Using PET-MAD-S 1.6 as implemented in UPET, we computed the volume per atom, minimum optical phonon frequency, formation energy and maximum zone-centre phonon frequency without LO shift of 7 crystals that contain gallium. The table below summarizes these values.

| crystal | volume per atom (Å³) | min. optical phonon at Γ (cm⁻¹) | formation energy (eV/atom) | max. phonon at Γ, no LO shift (cm⁻¹) |
|---|---|---|---|---|
| LaAl2GaSb4 (Cm) | 30.741 | 41 | −0.3586 | 307 |
| GaBiAsP (Pmm2) | 27.617 | 55 | 0.0565 | 291 |
| Al6GaSbAs6 (Cm) | 23.779 | 60 | −0.5249 | 378 |
| Al3Ga3AsP5 (Pmm2) | 20.781 | 69 | −0.6077 | 452 |
| AlGa2SbN2 (P3m1) | 16.053 | 49 | −0.5918 | 717 |
| Sc2GaIn3N6 (Cm) | 11.627 | −115 | −0.6922 | 600 |
| YGa2B3N6 (P3m1) | 9.496 | −49 | −0.4989 | 1181 |

Among these crystals, LaAl2GaSb4 has the largest volume per atom at 30.741 Å³, while YGa2B3N6 has the smallest at 9.496 Å³. There is a broad tendency for the maximum zone-centre phonon frequency without LO shift to be lower in crystals whose volume per atom is larger. Compare LaAl2GaSb4 with GaBiAsP. The volume per atom is larger for LaAl2GaSb4 (30.741 Å³ against 27.617 Å³), but the maximum zone-centre phonon frequency without LO shift of LaAl2GaSb4 is higher (307 cm⁻¹ against 291 cm⁻¹). For the 3 crystals that contain nitrogen, the mean volume per atom comes to 12.392 Å³, against 25.730 Å³ for all others. In the phonon table, negative frequencies stand for imaginary modes, which indicate that the structure is not stable in this form. Some of these crystals exist only on paper, and calculations of this kind cannot show whether all of them can be made.